### Density, density of states near the Fermi level and volume per atom in crystals that contain germanium

The table below lists the density, density of states near the Fermi level and volume per atom of 7 crystals that contain germanium, all calculated with r2SCAN in the unnamed code.

```
crystal        structure  density (g/cm³)  DOS within 0.2 eV of the Fermi level (states/eV per atom)  volume per atom (Å³)
Pt2SiGe             Pmma           13.326                                                      0.165                 15.29
CoPt3Si2Ge2           Pm           11.886                                                      0.281                 14.77
ZrNbGe4             F222            7.681                                                      0.304                 17.10
GeSe2             rutile            5.367                                                      0.336                 23.78
CoNiRuGe6           Imm2            7.771                                                      0.405                 15.54
Nb3Ir3Si2GeSn         Pm           10.576                                                      0.576                 17.32
TaNbGe2            P-6m2            7.951                                                      0.852                 21.88
```

As a rule, though not without exceptions, the crystals whose volume per atom is larger are those whose density is lower. Not every pair follows this rule. With 17.32 Å³ against 15.54 Å³, Nb3Ir3Si2GeSn has a larger volume per atom than CoNiRuGe6, but its density is higher: 10.576 g/cm³ compared with 7.771 g/cm³. The higher density of Nb3Ir3Si2GeSn compared with CoNiRuGe6 comes from its heavier atoms. Their mean mass is 110.29 u, against 72.72 u for CoNiRuGe6, which outweighs the larger volume per atom of Nb3Ir3Si2GeSn.